The table lists the calculated linear thermal expansion coefficient at 300 K, Poisson's ratio and heat capacity at 300 K of 11 crystals of space group Pm-3m, obtained at the PET-OMAD-S level with UPET.

| crystal | linear thermal expansion at 300 K (×10⁻⁶/K) | Poisson's ratio | isobaric heat capacity at 300 K (J/(K·mol of atoms)) |
|---|---|---|---|
| CsK3Br4 | 42.7 | 0.278 | 26.2 |
| NaAg3Cl4 | 23.5 | 0.396 | 25.1 |
| LaPb3S4 | 18.0 | 0.364 | 24.9 |
| Mg8Ge3Pb | 18.1 | 0.216 | 23.9 |
| CsK3Cl4 | 37.8 | 0.289 | 25.8 |
| La4As3P | 5.6 | 0.404 | 24.4 |
| CdPb3F8 | 26.5 | 0.374 | 24.9 |
| YSc3S4 | 12.2 | 0.286 | 22.9 |
| YPb3S4 | 20.7 | 0.349 | 25.1 |
| MgZn3O4 | 16.3 | 0.287 | 21.6 |
| Pb4SeS3 | 26.1 | 0.300 | 25.9 |

- The linear thermal expansion coefficient at 300 K and the heat capacity at 300 K tended to go up together in this table.
- Not every pair followed this tendency. CdPb3F8 had the larger linear thermal expansion coefficient at 300 K (26.5 ×10⁻⁶/K against 23.5 ×10⁻⁶/K for NaAg3Cl4), yet its heat capacity at 300 K was lower: 24.9 J/(K·mol of atoms) against 25.1 J/(K·mol of atoms).
- The expected order also failed to hold for MgZn3O4 and La4As3P. It was MgZn3O4 that had the larger linear thermal expansion coefficient at 300 K, 16.3 ×10⁻⁶/K against 5.6 ×10⁻⁶/K, but the heat capacity at 300 K of MgZn3O4 was lower, 21.6 J/(K·mol of atoms) against 24.4 J/(K·mol of atoms) for La4As3P.
- The heat capacity at 300 K ranged from 21.6 J/(K·mol of atoms) for MgZn3O4 to 26.2 J/(K·mol of atoms) for CsK3Br4.